Each row is one of 16 indium-doped crystals. The columns give change in volume per atom, distance to the site's neighbours and substitution energy. Every value was calculated with MACE-MPA-0, using MACE 0.3.16.

<table>
<tr><th>crystal</th><th>crystal structure</th><th>defect</th><th>change in volume (%)</th><th>mean distance to neighbours (Å)</th><th>substitution energy (eV)</th></tr>
<tr><td>Al3Pt2</td><td>P-3m1</td><td>In-doped, cell of 30 atoms</td><td>1.4</td><td>2.8968</td><td>1.16</td></tr>
<tr><td>KHgAs</td><td>P6_3/mmc</td><td>In-doped, cell of 24 atoms</td><td>0.3</td><td>2.6529</td><td>0.27</td></tr>
<tr><td>CdSiAs2</td><td>I-42d</td><td>In-doped, cell of 32 atoms</td><td>-0.2</td><td>2.6841</td><td>0.08</td></tr>
<tr><td>Zr10Sn7</td><td>P-31m</td><td>In-doped, cell of 34 atoms</td><td>-0.1</td><td>2.8437</td><td>0.70</td></tr>
<tr><td>ZnGeO3</td><td>R-3</td><td>In-doped, cell of 40 atoms</td><td>2.4</td><td>2.1602</td><td>1.76</td></tr>
<tr><td>ZnSnO3</td><td>C2/m</td><td>In-doped, cell of 30 atoms</td><td>-0.6</td><td>2.1991</td><td>1.13</td></tr>
<tr><td>MgZnSn4O10</td><td>Amm2</td><td>In-doped, cell of 48 atoms</td><td>0.5</td><td>2.1922</td><td>0.76</td></tr>
<tr><td>ZrHfSi2O8</td><td>I-4</td><td>In-doped, cell of 24 atoms</td><td>6.7</td><td>2.0469</td><td>5.73</td></tr>
<tr><td>Zn2GeSnO6</td><td>R3</td><td>In-doped, cell of 40 atoms</td><td>2.0</td><td>2.1006</td><td>0.08</td></tr>
<tr><td>KMgScN2</td><td>P-4m2</td><td>In-doped, cell of 40 atoms</td><td>3.2</td><td>2.2196</td><td>1.73</td></tr>
<tr><td>Al3Ga3As4P2</td><td>P3m1</td><td>In-doped, cell of 36 atoms</td><td>1.3</td><td>2.5943</td><td>0.55</td></tr>
<tr><td>AlFe3</td><td>Fm-3m</td><td>In-doped, cell of 32 atoms</td><td>2.0</td><td>2.5992</td><td>1.62</td></tr>
<tr><td>Hf3Si3N8</td><td>C2</td><td>In-doped, cell of 28 atoms</td><td>4.7</td><td>2.2160</td><td>1.52</td></tr>
<tr><td>Cd4TeS3</td><td>R-3m</td><td>In-doped, cell of 32 atoms</td><td>0.4</td><td>2.7481</td><td>0.05</td></tr>
<tr><td>LaTaSi2O8</td><td>I-4m2</td><td>In-doped, cell of 36 atoms</td><td>7.1</td><td>2.1170</td><td>4.11</td></tr>
<tr><td>Cu5Au3Sn8</td><td>P2/m</td><td>In-doped, cell of 32 atoms</td><td>-0.2</td><td>2.8345</td><td>-0.04</td></tr>
</table>

The trend is positive. A larger change in volume per atom usually comes with a higher substitution energy. Not every pair fits. For In-doped Zn2GeSnO6, the change in volume per atom is 2.0 %, larger than the -0.6 % of In-doped ZnSnO3. Its substitution energy of 0.08 eV is lower than the 1.13 eV of In-doped ZnSnO3. The 4 crystals that contain silicon have a mean substitution energy of 2.86 eV. The others average 0.81 eV.

The defect energies are for neutral defects. Atoms are exchanged with the pure elements.